Crystals of three elements: computed density and maximum zone-centre phonon frequency without LO shift

We calculated density and maximum zone-centre phonon frequency without LO shift for 8 crystals of three elements with PBE in Quantum ESPRESSO 7.5, and the results are collected in the table below. The mean atomic mass in the table is not a calculated result. It follows directly from the formula.

```
crystal,mean atomic mass (u),density (g/cm³),"max. phonon at Γ, no LO shift (cm⁻¹)"
Tl5ICl4 (P4/mmm),129.1,6.01,158.23
ZrPtSi (half-Heusler),104.8,9.08,254.37
NiIrSi (half-Heusler),93.0,10.83,256.63
VTl3Se4 (I-43m),122.5,6.59,360.67
PdSiGe (P4/nmm),69.0,6.85,390.79
Sc5AlN6 (C2/m),28.0,4.21,656.41
InCuO2 (P6_3/mmc),52.6,6.18,675.01
TiGeO4 (F-43m),30.7,2.21,995.19
```

Sorting by mean atomic mass mostly sorts by maximum zone-centre phonon frequency without LO shift in reverse: crystals with a higher mean atomic mass generally show a lower maximum zone-centre phonon frequency without LO shift. Compare VTl3Se4 with ZrPtSi: VTl3Se4 has the higher mean atomic mass, 122.5 u against 104.8 u, and still its maximum zone-centre phonon frequency without LO shift is higher, 360.67 cm⁻¹ against 254.37 cm⁻¹. Averaged over the 3 crystals that contain silicon, the maximum zone-centre phonon frequency without LO shift is 300.60 cm⁻¹. The others average 569.10 cm⁻¹.